The table below holds 13 crystals of two elements. Its columns give the density of states near the Fermi level and net spin moment per atom. The values come from calculations with PW91 in FLEUR MaX-R8.1. Structure relaxation was done separately, with PBE.

```
crystal	structure	DOS within 0.2 eV of the Fermi level (states/eV per atom)	net moment per atom (μB)
Co3W	P6_3/mmc	0.71	0.2
FeSi	P6/mmm	0.71	0.6
FeCo	CsCl type	0.72	2.2
FeNi	P4mm	0.75	1.6
FeNi3	Cu3Au type	0.76	1.2
FeGe	P6/mmm	0.78	0.7
FeSn	P6/mmm	0.81	0.9
Fe5Ni	Cmmm	0.87	2.3
FeTe	NiAs type	1.00	0.9
Co3Rh	Cmc2_1	1.00	1.4
Fe3Pt	Cu3Au type	1.13	2.1
Ni3Pt	Cu3Au type	1.62	0.6
TmN	rock salt	5.09	0.9
```

For these crystals, the net spin moment per atom and the density of states near the Fermi level appear unrelated. Consider the 9 crystals that contain iron. Their density of states near the Fermi level averages 0.84 states/eV per atom. For all other crystals, the average is 2.10 states/eV per atom.